# Calculation of formation energy, density and mean nearest-neighbour distance for crystals of space group Pmm2 that contain nitrogen

The table lists the formation energy, density and mean nearest-neighbour distance of 8 crystals of space group Pmm2 that contain nitrogen, as calculated with PET-OMat-S in UPET.

```
crystal    formation energy (eV/atom)  density (g/cm³)  mean nearest-neighbour distance (Å)
AlGa3Sb3N                        0.00             5.35                                2.442
AlGa3As3N                       -0.29             4.97                                2.304
YAlIn2N4                        -0.47             6.67                                2.237
AlGa3P3N                        -0.43             3.96                                2.233
GaInAsN                         -0.01             5.83                                2.208
Al4SbPN2                        -0.56             3.63                                2.147
TaVN2                           -1.17            10.95                                2.146
NbCrN2                          -0.75             7.46                                2.118
```

Crystals with a larger mean nearest-neighbour distance tend to have a higher formation energy as well. Against the trend, a larger mean nearest-neighbour distance is found for YAlIn2N4 than for GaInAsN (2.237 Å and 2.208 Å), whereas the formation energy of YAlIn2N4 is lower: -0.47 eV/atom, compared with -0.01 eV/atom. A steady rise of the mean nearest-neighbour distance is found down the group in the series AlGa3P3N 2.233 Å, AlGa3As3N 2.304 Å, AlGa3Sb3N 2.442 Å. The smallest mean nearest-neighbour distance was calculated for NbCrN2 and the largest for AlGa3Sb3N, with values of 2.118 Å and 2.442 Å respectively. For Al4SbPN2 and TaVN2, the mean nearest-neighbour distances of 2.147 Å and 2.146 Å are close, whereas the formation energies, -0.56 eV/atom and -1.17 eV/atom, are not.

These calculations do not establish that all of the crystals can be made. Some of them exist only on paper.